# Computed band gaps across crystals that contain rubidium

Calculations with LAK in VASP 6.6.1 gave the band gaps of 18 crystals that contain rubidium, which are listed here. All structures were relaxed with r2SCAN before these calculations. No calculation is involved in the mean atomic mass, which is determined by the formula.

\begin{tabular}{lrr}
\hline
crystal & band gap (eV) & mean atomic mass (u) \\
\hline
RbC8 (Fddd) & 0.0 & 20.17 \\
RbAsF6 (R-3) & 6.6 & 34.30 \\
Rb2Al2As2O7 (Imm2) & 3.9 & 37.44 \\
Rb2ZnSeSO6 (R-3m) & 4.6 & 40.30 \\
Rb2CdSeSO6 (R-3m) & 4.2 & 44.58 \\
RbO (Immm) & 2.1 & 50.73 \\
Rb2TaNbO6 (Pmm2) & 2.9 & 54.08 \\
RbYS2 (R-3m) & 2.9 & 59.62 \\
RbLaTa2O7 (P4/mmm) & 3.0 & 63.48 \\
CsRbIn2Cl6 (F-43m) & 1.9 & 66.07 \\
CsRbTl2Cl6 (F-43m) & 1.4 & 83.98 \\
Rb2Pd3Se4 (Fddd) & 1.2 & 89.56 \\
CsRbPt3S4 (Cmmm) & 1.8 & 103.54 \\
CsRbPt3S4 (Cmcm) & 1.8 & 103.54 \\
CsRbSnI5Cl (Imm2) & 0.8 & 111.89 \\
Rb3Bi (Fm-3m) & 0.3 & 116.35 \\
Rb3Ag3Bi2 (P-6m2) & 0.0 & 124.75 \\
Cs2Rb2Au7Sn2 (R3m) & 0.0 & 157.92 \\
\hline
\end{tabular}

Averaged over the 6 crystals that contain oxygen, the band gap is 3.5 eV, against 1.6 eV for the rest. In most cases, a larger band gap goes with a lower mean atomic mass. RbLaTa2O7 and RbC8 run against this tendency: RbLaTa2O7 has the larger band gap (3.0 eV against 0.0 eV), yet its mean atomic mass is higher (63.48 u against 20.17 u).